# Crystals of space group Fdd2, with density and band gap

Calculated density and band gap are tabulated for 13 crystals of space group Fdd2. Calculations were done with PBEsol in VASP.

| crystal | density (g/cm³) | band gap (eV) |
|---|---|---|
| Sb2O3 | 4.621 | 2.85 |
| Sc2O3 | 4.171 | 2.56 |
| TiP2S6 | 2.166 | 1.39 |
| Sb2Se5 | 5.071 | 1.00 |
| Sr3Sb4 | 5.299 | 0.16 |
| Nb3AsP2 | 7.162 | 0.00 |
| TiAl3WSn | 6.203 | 0.00 |
| TaNb2P3 | 8.203 | 0.00 |
| VSiGe | 6.293 | 0.00 |
| Sr3Bi4 | 7.371 | 0.00 |
| BaSbBr | 4.979 | 0.00 |
| ZrHfN2 | 10.684 | 0.00 |
| NiCu | 9.382 | 0.00 |

A tendency is seen: as the density rises, the band gap mostly falls. Against this trend, the band gap of Sb2O3 (2.85 eV) is larger than that of TiP2S6 (1.39 eV), even though the density of Sb2O3 (4.621 g/cm³) is higher than that of TiP2S6 (2.166 g/cm³).